We calculated the band gaps of 7 crystals that contain magnesium with GLLB-SC, using GPAW 26.7.0. The table collects the results. Structure relaxation was done separately, with PBEsol. The mean atomic mass is read off the formula. It is not an output of the calculations.

| crystal | structure | mean atomic mass (u) | band gap (eV) |
|---|---|---|---|
| MgZn3Te4 | I-42m | 91.36 | 2.445 |
| SrMgO2 | P4/mmm | 35.98 | 4.909 |
| Mg2Pt3O8 | R-3m | 58.60 | 3.085 |
| MgTe | rock salt | 75.95 | 1.791 |
| MgSnO2 | R-3m | 43.75 | 0.687 |
| MgO | P4_2/mnm | 20.15 | 7.059 |
| MgZnO2 | P4/mmm | 30.42 | 3.273 |

Crystals with a higher mean atomic mass mostly have a smaller band gap. MgSnO2 and MgZn3Te4 are one counterexample. The mean atomic mass of MgZn3Te4 (91.36 u) is higher than that of MgSnO2 (43.75 u), but the band gap of MgZn3Te4 (2.445 eV) is larger than that of MgSnO2 (0.687 eV). The band gap ranges from 0.687 eV for MgSnO2 up to 7.059 eV for MgO.